This table brings together 17 crystals with the wurtzite structure and reports their volume per atom, lattice parameter c and density, which we compute with PET-MAD-S 1.6 in UPET 0.3.1. The calculations play no part in the mean atomic mass, which the formula already gives.

```
crystal,volume per atom (Å³),mean atomic mass (u),c (Å),density (g/cm³)
BiSb,40.851,165.4,6.54,6.7
PbSe,36.016,143.1,6.19,6.6
BiAs,33.778,142.0,6.11,7.0
InSe,30.873,96.9,8.78,5.2
AgBr,30.428,93.9,7.04,5.1
HgSe,29.808,139.8,7.20,7.8
CdSe,28.839,95.7,7.07,5.5
MgSe,26.387,51.6,6.82,3.2
CdS,25.352,72.2,6.74,4.7
ZnSe,22.784,72.2,6.57,5.3
GaGe,22.599,71.2,7.22,5.2
CuSe,20.082,71.3,6.49,5.9
WP,16.220,107.4,8.09,11.0
BeS,14.469,20.5,5.65,2.4
ZnO,11.802,40.7,5.21,5.7
CuO,11.187,39.8,5.30,5.9
AlN,10.407,20.5,4.98,3.3
```

A higher mean atomic mass usually goes with a higher density, although the trend is not strict. Compare AgBr with CuO: the mean atomic mass of AgBr, 93.9 u, exceeds that of CuO, 39.8 u, yet the density of AgBr, 5.1 g/cm³, is lower than the 5.9 g/cm³ of CuO. AgBr has heavier atoms than CuO and is still the less dense crystal. Each atom occupies 30.428 Å³ on average, compared with 11.187 Å³, and this accounts for the difference.